Crystals of space group R3m: formation energy and volume per atom

Below are 8 crystals of space group R3m. For each one, the table shows the formation energy and volume per atom that come out of our r2SCAN+D3(BJ) calculations in VASP.

| crystal | formation energy (eV/atom) | volume per atom (Å³) |
|---|---|---|
| SnP | 0.030 | 26.48 |
| Bi7As | 0.023 | 34.20 |
| SnPbAs2 | −0.009 | 33.64 |
| ZnSnN2 | −0.045 | 13.49 |
| GaAsTeSe2 | −0.188 | 24.24 |
| AlBiSb2Te6 | −0.224 | 31.80 |
| ZnGeO3 | −1.458 | 11.39 |
| Al2O3 | −3.304 | 8.93 |

Bi7As has the largest volume per atom in the table, 34.20 Å³, and Al2O3 has the smallest, 8.93 Å³. If we compare any two crystals, the one with the higher formation energy most often has the larger volume per atom as well. One exception shows up with SnP and SnPbAs2: SnP has the higher formation energy (0.030 eV/atom against −0.009 eV/atom), and still its volume per atom is smaller, 26.48 Å³ against 33.64 Å³. Averaging the volume per atom over the 3 crystals that contain arsenic gives 30.69 Å³. Over the remaining crystals it gives 18.42 Å³.